### Elastic constant C44, bulk modulus and transverse speed of sound of crystals that contain silver from calculation

The following table reports calculated elastic constant C44, bulk modulus and transverse speed of sound for 11 crystals that contain silver, obtained with PET-MAD-S 1.6 in UPET 0.3.1.

\begin{tabular}{lrrrr}
\hline
crystal & structure & C44 (GPa) & bulk modulus (GPa) & transverse speed of sound (km/s) \\
\hline
KAgI2 & P-3m1 & 10 & 22 & 1.229 \\
NaAgIBr & R3m & 10 & 27 & 1.371 \\
NaAgBr2 & P3m1 & 13 & 31 & 1.588 \\
LaAg & CsCl type & 16 & 51 & 1.054 \\
Ag3Bi2AsSe6 & P-3m1 & 20 & 60 & 1.632 \\
AgGaS2 & I-42d & 25 & 62 & 2.061 \\
AgS & zinc blende & 14 & 69 & 1.161 \\
Th2Ag & I4/mcm & 23 & 72 & 1.476 \\
LuAgSeS & I4\_1md & 22 & 76 & 1.984 \\
LiAlAg2 & Heusler & 62 & 78 & 2.361 \\
Ti4Al5Ag & P4/mmm & 78 & 107 & 3.586 \\
\hline
\end{tabular}

A higher bulk modulus is, for most of the crystals, accompanied by a higher elastic constant C44. This trend is not without exceptions. AgS has a higher bulk modulus than Ag3Bi2AsSe6 (69 GPa against 60 GPa), yet its elastic constant C44 is lower (14 GPa against 20 GPa).